## Calculated band gaps for a set of crystals that contain magnesium

Here are the calculated band gaps for 11 crystals that contain magnesium, obtained with rSCAN in VASP. The structures used here were relaxed beforehand with PBE. The mean atomic mass is not an output of the calculations but is fixed by the formula.

```
crystal            mean atomic mass (u)  band gap (eV)
Mg3B5C (Amm2)                      15.4           0.00
Mg10ZnCdO12 (P-1)                  25.5           3.73
MgZn2O3 (P3m1)                     33.8           1.61
Mg14SiBi (Amm2)                    36.1           0.00
Mg2Co2N (P4/mmm)                   36.1           0.00
MgZn5S6 (Cm)                       45.3           2.74
MgIn2Cd2SiO8 (Cm)                  45.3           1.50
Mg2Cd3O5 (R3m)                     46.6           0.45
MgIn4CdO8 (F-43m)                  51.7           1.83
MgHfOs2C4 (P4mm)                   78.9           0.00
MgPbSe2 (P3m1)                     97.4           1.28
```

Split the table by whether the crystals contain zinc: the 3 that do average 2.69 eV in band gap, the others 0.63 eV. For this set, the band gap and the mean atomic mass appear unrelated.